# Computed change in volume per atom, density of states near the Fermi level and distance to the site's neighbours for point defects in crystals that contain germanium

The table below lists the change in volume per atom, density of states near the Fermi level and distance to the site's neighbours of 10 point defects in crystals that contain germanium, all calculated with GFN1-xTB in tblite.

| crystal | crystal structure | defect | change in volume (%) | DOS within 0.4 eV of the Fermi level (states/eV per atom) | mean distance to neighbours (Å) |
|---|---|---|---|---|---|
| Ge7C | P-43m | O-doped, cell of 32 atoms | 1.304 | 0.187 | 2.63 |
| Ge5C | P-62m | 25% As | 5.965 | 0.166 | 2.00 |
| Si2GeC | P-4m2 | 25% Ga | 5.335 | 0.158 | 2.51 |
| Si3Ge6Sn | R3m | Ga-doped, cell of 30 atoms | 0.479 | 0.146 | 2.56 |
| Si3Ge3SnC | Pmm2 | Bi-doped, cell of 32 atoms | 0.803 | 0.137 | 2.63 |
| Si2Ge5Sn | P3m1 | Bi-doped, cell of 32 atoms | 0.598 | 0.135 | 2.66 |
| Ge | diamond | 3.12% Al | 0.494 | 0.129 | 2.51 |
| Ge7Sn | Pmm2 | Ga-doped, cell of 32 atoms | -0.344 | 0.127 | 2.54 |
| Si3Ge2C | Imm2 | 6.67% Ga, +1.6% biaxial strain in the (001) plane | 1.292 | 0.109 | 2.46 |
| Ge9Sn | R3m | Si-doped, cell of 30 atoms | -0.336 | 0.079 | 2.50 |

Crystals with a higher density of states near the Fermi level mostly show a larger change in volume per atom too, although not every pair need follow this. Ga-doped Si3Ge6Sn and Si3Ge2C with 6.67% Ga run against this pattern. Ga-doped Si3Ge6Sn has the higher density of states near the Fermi level (0.146 states/eV per atom vs. 0.109 states/eV per atom), and still its change in volume per atom, 0.479 %, is smaller than the 1.292 % found for Si3Ge2C with 6.67% Ga. Averaged over the 5 crystals that contain carbon, the density of states near the Fermi level is 0.151 states/eV per atom. For the remaining crystals it is 0.123 states/eV per atom.